Calculated Young's modulus and formation energy of crystals of space group Cm

We calculated the Young's modulus and formation energy of 13 crystals of space group Cm with PET-OMat-S in UPET 0.3.1. The results are collected in the table below.

| crystal | Young's modulus (GPa) | formation energy (eV/atom) |
|---|---|---|
| MnFe2CoB2 | 303 | −0.301 |
| TiTa2Co8Ir | 301 | −0.295 |
| YSc4InN6 | 292 | −1.527 |
| Al2Ga6PN7 | 218 | −0.609 |
| Ta2WMo2 | 215 | −0.088 |
| InB5P6 | 208 | −0.110 |
| Al3Ga3Sb2N4 | 142 | −0.399 |
| Ti2FeSeS3 | 142 | −1.066 |
| SiGe3 | 114 | 0.013 |
| AlGa4As5 | 96 | −0.361 |
| AlIn6Sb7 | 49 | −0.113 |
| In6Sb5As | 47 | −0.126 |
| MnCdSe2 | 35 | −0.510 |

In this table, the Young's modulus and the formation energy show no clear relation. The highest formation energy in the table belongs to SiGe3 (0.013 eV/atom), and the lowest to YSc4InN6 (−1.527 eV/atom). For the 3 crystals that contain nitrogen, the mean formation energy is −0.845 eV/atom, compared with −0.296 eV/atom for the others.